### Computed maximum shift of a host atom, gap between filled and empty levels and defect formation energy of oxygen interstitials

Here 13 oxygen interstitials appear with their maximum shift of a host atom, gap between filled and empty levels and defect formation energy, each computed with PBEsol using the unnamed code.

```
crystal    crystal structure                            defect  max. shift of a host atom (Å)  gap between filled and empty levels (eV)  defect formation energy (eV)
MoO3                  P2_1/c  O interstitial, cell of 33 atoms                           0.69                                     0.806                           4.1
FeBO3                   R-3c  O interstitial, cell of 41 atoms                           0.73                                     0.592                           2.7
ThNa2F6                P-62m  O interstitial, cell of 28 atoms                           0.96                                     3.536                           2.4
AlGa2InO6                 R3  O interstitial, cell of 41 atoms                           0.68                                     2.097                           2.3
SiO2                  P3_121  O interstitial, cell of 28 atoms                           0.86                                     4.770                           2.0
YScSi2O7                  C2  O interstitial, cell of 34 atoms                           0.82                                     4.022                           1.6
Y2TaNbO8                  C2  O interstitial, cell of 25 atoms                           0.85                                     3.164                           1.3
ScFeBi2O6                 R3  O interstitial, cell of 31 atoms                           0.70                                     0.000                           1.3
WSi2                  P6_222  O interstitial, cell of 28 atoms                           0.34                                     0.000                           1.2
Ba2TaBiO6                R-3  O interstitial, cell of 41 atoms                           0.79                                     2.612                           0.6
Zn2CdS3                I-4m2  O interstitial, cell of 31 atoms                           0.58                                     1.432                           0.0
MgTe               NiAs type  O interstitial, cell of 49 atoms                           0.86                                     1.144                          −1.7
ZrSiC2                   R3m  O interstitial, cell of 65 atoms                           0.55                                     0.862                          −2.6
```

Crystals with a larger maximum shift of a host atom mostly have a larger gap between filled and empty levels as well. Compare the O interstitial in FeBO3 with the O interstitial in Zn2CdS3: the O interstitial in FeBO3 has the larger maximum shift of a host atom (0.73 Å versus 0.58 Å) but the smaller gap between filled and empty levels (0.592 eV versus 1.432 eV). The O interstitial in Y2TaNbO8 and the O interstitial in MgTe have nearly the same maximum shift of a host atom (0.85 Å and 0.86 Å) but clearly different gaps between filled and empty levels (3.164 eV and 1.144 eV).